**Density, mean nearest-neighbour distance and effective electron mass of crystals of space group P-3m1**

The table lists density, mean nearest-neighbour distance and effective electron mass for 9 crystals of space group P-3m1. All values were calculated with LDA in GPAW.

| crystal | density (g/cm³) | mean nearest-neighbour distance (Å) | electron mass (mₑ) |
|---|---|---|---|
| Hf2CN4 | 8.540 | 1.701 | 1.16 |
| BeAl2C2 | 3.003 | 2.008 | 0.38 |
| Cs2LiGaH6 | 3.952 | 2.046 | 0.39 |
| MgAl2C2 | 3.058 | 2.085 | 0.37 |
| Mg4ZnHgO6 | 6.463 | 2.112 | 0.45 |
| CaAl2C2 | 3.129 | 2.158 | 0.38 |
| SrAl2C2 | 4.032 | 2.210 | 0.35 |
| MoTeSe | 7.800 | 2.568 | 0.52 |
| ZnCd2I6 | 6.008 | 2.892 | 0.38 |

At the top for effective electron mass stands Hf2CN4, with 1.16 mₑ. At the bottom stands SrAl2C2, with 0.35 mₑ. Density and effective electron mass go together, as a rule. A higher density mostly comes with a larger effective electron mass. One exception is SrAl2C2. Its density is higher than that of BeAl2C2, 4.032 g/cm³ against 3.003 g/cm³. Yet its effective electron mass is smaller, 0.35 mₑ against 0.38 mₑ. Going down a group gives BeAl2C2 0.38 mₑ, MgAl2C2 0.37 mₑ, CaAl2C2 0.38 mₑ, SrAl2C2 0.35 mₑ. The effective electron mass does not keep to one direction. LDA usually underestimates volumes slightly. The densities are then slightly overestimated.